We calculate the density, effective electron mass, minimum direct gap and mean nearest-neighbour distance of 10 crystals that contain gallium with revTPSS, using VASP, and collect the values in the table below.

```
crystal            density (g/cm³)  electron mass (mₑ)  minimum direct gap (eV)  mean nearest-neighbour distance (Å)
MgGaInO4 (R3m)                5.46                0.23                      2.2                                 2.00
Al2Ga2InSb5 (Cm)              5.04                0.04                      0.6                                 2.68
ScAlGa2O6 (R3)                5.07                0.35                      3.8                                 1.93
Ga4InAs5 (I-4)                5.34                0.03                      0.4                                 2.48
ScGaIn2N4 (Cm)                5.76                0.11                      0.8                                 2.05
AlGa2InO6 (R3)                6.10                0.23                      2.8                                 1.94
GaP (zinc blende)             4.12                0.30                      2.0                                 2.36
Al2Ga2InAs5 (Cm)              4.74                0.07                      1.0                                 2.47
GaIn3S6 (R3)                  4.73                0.08                      0.8                                 2.51
Ga2CuPS2 (I-4m2)              4.28                0.14                      0.5                                 2.32
```

The effective electron mass is largest for ScAlGa2O6, at 0.35 mₑ, and smallest for Ga4InAs5, at 0.03 mₑ. On the whole, the effective electron mass falls as the mean nearest-neighbour distance rises, with some exceptions.

Compared with ScGaIn2N4, GaP has a larger mean nearest-neighbour distance, 2.36 Å against 2.05 Å, but an effective electron mass that is larger, 0.30 mₑ against 0.11 mₑ. Splitting the table, we find a mean effective electron mass of 0.27 mₑ for the 3 crystals that contain oxygen and of 0.11 mₑ for the rest.

The calculations do not establish that all of these crystals can be made. Several of them exist only in theory.